Results for point defects in crystals that contain lithium: outward shift of the neighbours and maximum gap near the Fermi level

We calculated the outward shift of the neighbours and maximum gap near the Fermi level of 9 point defects in crystals that contain lithium with PBEsol in VASP 6.6.1. The table reports the results.

| crystal | crystal structure | defect | mean outward shift of neighbours (Å) | max. gap near the Fermi level (eV) |
|---|---|---|---|---|
| LiAuO | Cmme | Li vacancy, cell of 23 atoms | 0.040 | 1.4 |
| Li2TiO3 | Immm | Ti-on-Li antisite, cell of 30 atoms | −0.069 | 2.3 |
| Li2ZrTeO6 | R3 | Zr-on-Te antisite, cell of 40 atoms | 0.130 | 2.8 |
| KLiBi2O6 | R3 | Li-on-Bi antisite (site 2 of 2), cell of 30 atoms | −0.356 | 1.0 |
| LiInO2 | I4_1/amd | Li vacancy, +1.2% biaxial strain in the (001) plane, cell of 31 atoms | 0.119 | 1.9 |
| Li2NbBiO6 | R3 | Li vacancy (site 2 of 2), cell of 39 atoms | 0.110 | 1.4 |
| LiAlO2 | P4_12_12 | Al-on-Li antisite, cell of 32 atoms | −0.089 | 3.2 |
| LiAgCl2 | R-3m | Cl vacancy, cell of 27 atoms | −0.272 | 2.0 |
| Li4GeO4 | Cmcm | O vacancy (site 2 of 2), cell of 35 atoms | 0.074 | 3.1 |

At 3.2 eV, the maximum gap near the Fermi level of the Al-on-Li antisite in LiAlO2 is the largest in the table. At the other end stands the Li-on-Bi antisite in KLiBi2O6, with 1.0 eV. Within this set, knowing the maximum gap near the Fermi level of a crystal says little about its outward shift of the neighbours.